**Density of states near the Fermi level, work function and maximum atomic spin moment of films with (100) faces**

For 7 films with (100) faces, density of states near the Fermi level, work function and maximum atomic spin moment were calculated with WC in SIESTA and are tabulated below. Before these calculations, each structure was relaxed with PBEsol.

```
crystal         crystal structure                     film  DOS within 0.2 eV of the Fermi level (states/eV per atom)  work function (eV)  max. spin moment of an atom (μB)
V5Se2O8(100)                    –  11 Å, Se at the surface                                                      0.468               5.310                               1.3
LaMnRuSi2(100)              I-4m2                    6.1 Å                                                      0.615               3.498                               3.2
Co2C(100)                    Pnnm                    4.3 Å                                                      1.230               4.530                               1.0
Fe3NiP2(100)               Pmn2_1                    5.3 Å                                                      0.928               4.544                               2.3
Mn2As(100)                 P4/nmm                    8.9 Å                                                      0.745               3.792                               3.4
TiVO4(100)                P-42_1m                    4.6 Å                                                      0.358               5.082                               0.8
MnGaNi2(100)               I4/mmm                    5.6 Å                                                      0.654               4.283                               4.1
```

A larger maximum atomic spin moment tends to go with a smaller work function. One departure: MnGaNi2(100) exceeds LaMnRuSi2(100) in maximum atomic spin moment (4.1 μB against 3.2 μB), while its work function of 4.283 eV is larger than the 3.498 eV of LaMnRuSi2(100).